The table lists 9 crystals of space group P2/m that contain tellurium with their lattice parameter b and formation energy. All values were calculated with MACE-MPA-0+D3(BJ) in MACE 0.3.16.

| crystal | b (Å) | formation energy (eV/atom) |
|---|---|---|
| As4Te4SeS | 3.93 | -0.06 |
| BiSbTe3 | 4.31 | -0.20 |
| Sb4Te4SeS | 4.17 | -0.21 |
| LiInBi4Sb4Te14 | 4.30 | -0.25 |
| LiInBi8Te14 | 4.35 | -0.31 |
| Bi4Te3S3 | 4.19 | -0.32 |
| Bi4Te4SeS | 4.25 | -0.34 |
| NaSbTeSe | 4.24 | -0.56 |
| ScSbTe3 | 4.12 | -0.65 |

At the top of the range lies LiInBi8Te14, with a lattice parameter b of 4.35 Å. At the bottom lies As4Te4SeS, with 3.93 Å. For these crystals, the lattice parameter b and the formation energy appear to be unrelated. On average, the lattice parameter b is 4.28 Å for the 5 crystals that contain bismuth, and 4.12 Å for the rest. In the series As4Te4SeS 3.93 Å, Sb4Te4SeS 4.17 Å, Bi4Te4SeS 4.25 Å, one element is replaced by the next one down its group. With each step, the lattice parameter b increases.